Calculated density, band gap and formation energy for crystals that contain scandium

The table below lists the density, band gap and formation energy of 11 crystals that contain scandium, all calculated with PBE in Quantum ESPRESSO 7.5.

```
crystal    structure  density (g/cm³)  band gap (eV)  formation energy (eV/atom)
YScAlGaN4         Cm            4.940            1.5                       -1.07
ScCu2IN2       I-4m2            6.189            0.0                       -0.27
Sc2CoSiN4      P-6m2            4.159            0.0                       -0.70
Sc2InBN4        P2/m            4.244            0.4                       -0.82
Sr2ScTaO6       C2/m            6.191            3.4                       -3.19
K2NaScF6      P4/mmm            2.683            5.0                       -3.26
Y3Sc2BN6        P3m1            5.170            0.1                       -1.11
Sc3GaN4           Pm            4.152            1.2                       -1.38
BaSc2HfO6        R32            6.169            2.9                       -3.17
LuScAl2O6     P4/mmm            6.294            1.8                       -2.97
ScCd2       I4_1/amd            6.788            0.0                       -0.18
```

Crystals with a higher formation energy mostly show a smaller band gap, with some exceptions. Comparing YScAlGaN4 and Y3Sc2BN6 shows an exception. The formation energy is higher for YScAlGaN4 (-1.07 eV/atom) than for Y3Sc2BN6 (-1.11 eV/atom). The band gap, however, is larger for YScAlGaN4 (1.5 eV) than for Y3Sc2BN6 (0.1 eV). Of all the entries, ScCd2 comes out with the highest formation energy (-0.18 eV/atom) and K2NaScF6 with the lowest formation energy (-3.26 eV/atom).